### Table of Poisson's ratio, shear modulus and volume per atom for crystals that contain molybdenum

I ran PET-OMAD-S calculations in UPET for 13 crystals that contain molybdenum, and the table gives the Poisson's ratio, shear modulus and volume per atom that came out of them. The mean atomic mass is given by the formula and does not depend on the calculations.

| crystal | Poisson's ratio | shear modulus (GPa) | volume per atom (Å³) | mean atomic mass (u) |
|---|---|---|---|---|
| SrMoS4 (I4_1/a) | 0.3584 | 11.54 | 24.823 | 52 |
| BaMo2PbO8 (I-4) | 0.3526 | 21.10 | 15.579 | 55 |
| BaSrMo2O8 (I-4) | 0.3102 | 27.76 | 15.410 | 45 |
| Ta3Mo (Fm-3m) | 0.4156 | 34.65 | 16.936 | 160 |
| Al2Mo (P4/mmm) | 0.2923 | 53.83 | 18.692 | 50 |
| Ti2Al5Mo (P4/mmm) | 0.2669 | 67.15 | 15.338 | 41 |
| TiMo3 (R-3m) | 0.3549 | 69.86 | 15.251 | 84 |
| NbW2Mo (C2/m) | 0.3354 | 92.79 | 15.994 | 139 |
| Hf2Ru3MoSi3 (Amm2) | 0.2915 | 103.81 | 14.754 | 93 |
| TiRuMo2C2 (Imm2) | 0.2907 | 111.19 | 11.933 | 61 |
| WMoO6 (R-3m) | 0.2746 | 118.92 | 13.706 | 47 |
| VMo3C2 (Pc) | 0.2846 | 135.91 | 11.809 | 60 |
| Mo6C5 (C2/m) | 0.2928 | 150.70 | 10.665 | 58 |

As a tendency, the shear modulus falls as the volume per atom rises in this table. Al2Mo and BaMo2PbO8 go against this: with 18.692 Å³ against 15.579 Å³, Al2Mo has the larger volume per atom, while its shear modulus (53.83 GPa) is higher than that of BaMo2PbO8 (21.10 GPa).